So we have 14 films that contain indium. For each, the table shows the ionisation energy, electron affinity and minimum direct gap, calculated with LDA. The code was Quantum ESPRESSO 7.5. We didn't relax the structures in this step. They'd been relaxed with PBEsol before.

```
crystal          crystal structure                   film  ionisation energy (eV)  electron affinity (eV)  minimum direct gap (eV)
InAs(110)              zinc blende                 12.9 Å                   5.037                     4.6                     0.45
GaInN2(010)                 Pmc2_1                 17.5 Å                   5.490                     5.0                     0.54
GaIn4As4P(100)               I-4m2                  8.4 Å                   5.103                     4.3                     0.78
In2AsP(110)                      –  9 Å, P at the surface                   5.276                     4.5                     0.79
GaIn2As3(11-20)               P3m1                  8.4 Å                   5.119                     4.3                     0.84
GaInSe2(100)                Pmn2_1                  9.9 Å                   5.721                     4.9                     0.86
InAuTe2(11-20)                P3m1                  9.1 Å                   5.282                     4.4                     0.87
InAlSb2(11-20)                 R3m                  9.0 Å                   4.944                     4.2                     0.99
AlInSbP(11-20)                 R3m                  8.4 Å                   5.148                     4.3                     1.00
In2Se3(110)                   Imm2                 11.6 Å                   6.067                     5.0                     1.11
InP(110)               zinc blende                  4.2 Å                   5.541                     3.9                     1.74
GaInO3(100)                   C2/m                 12.7 Å                   7.061                     5.3                     1.80
ScInO3(11-20)                  R3c                 10.8 Å                   6.947                     4.9                     2.05
TaInO4(010)                   P2/c                 17.4 Å                   7.356                     4.3                     3.15
```

For the minimum direct gap, the two ends are TaInO4(010) at 3.15 eV and InAs(110) at 0.45 eV. Now compare the ionisation energy with the minimum direct gap. A higher ionisation energy mostly comes with a larger minimum direct gap. But look at GaInN2(010) and InAlSb2(11-20). GaInN2(010) has the higher ionisation energy, 5.490 eV against 4.944 eV. Yet its minimum direct gap is smaller: 0.54 eV against 0.99 eV. One more case is GaInSe2(100) against AlInSbP(11-20). The ionisation energy goes 5.721 eV for GaInSe2(100) and 5.148 eV for AlInSbP(11-20). The minimum direct gap goes 0.86 eV for GaInSe2(100) and 1.00 eV for AlInSbP(11-20). So GaInSe2(100) has the higher ionisation energy, but its minimum direct gap is smaller. Average the minimum direct gap over the 3 crystals that contain oxygen. You get 2.33 eV. Over the rest, 0.91 eV. The ionisation energy of GaInN2(010) is 5.490 eV. For InP(110) it's 5.541 eV. Almost the same. But the minimum direct gap is 0.54 eV for one and 1.74 eV for the other.